**Distance to the site's neighbours and change in volume per atom of point defects in crystals that contain gallium: Calculated Values**

The distance to the site's neighbours and change in volume per atom of 8 point defects in crystals that contain gallium were computed in the unnamed plane-wave code at the PBE+D3(BJ) level and are listed here.

| crystal | crystal structure | defect | mean distance to neighbours (Å) | change in volume (%) |
|---|---|---|---|---|
| Ga4TeSe3 | P3m1 | 16.7% Cl | 2.6861 | −1.75 |
| Ga2TeSe | P3m1 | 25% As | 2.4515 | −1.19 |
| Ga2Tl2Se3S | P3m1 | 8.33% P | 2.3622 | −1.00 |
| Ga8Te2Se3S3 | P3m1 | Fe-doped, cell of 48 atoms | 2.5013 | −0.98 |
| Ga3InSe4 | P2_1/m | Hg-doped, cell of 32 atoms | 2.6375 | −0.89 |
| Ga3In3Te4Se2 | Cm | Br-doped, cell of 36 atoms | 2.8137 | −0.88 |
| GaIn3Se2S2 | P3m1 | P-doped, cell of 32 atoms | 2.5099 | −0.84 |
| Ga2In2Se3S | P3m1 | As-doped, cell of 32 atoms | 2.4665 | −0.45 |

The largest distance to the site's neighbours in the table belongs to Br-doped Ga3In3Te4Se2, at 2.8137 Å, and the smallest to Ga2Tl2Se3S with 8.33% P, at 2.3622 Å. The distance to the site's neighbours does not follow the change in volume per atom in any clear way here.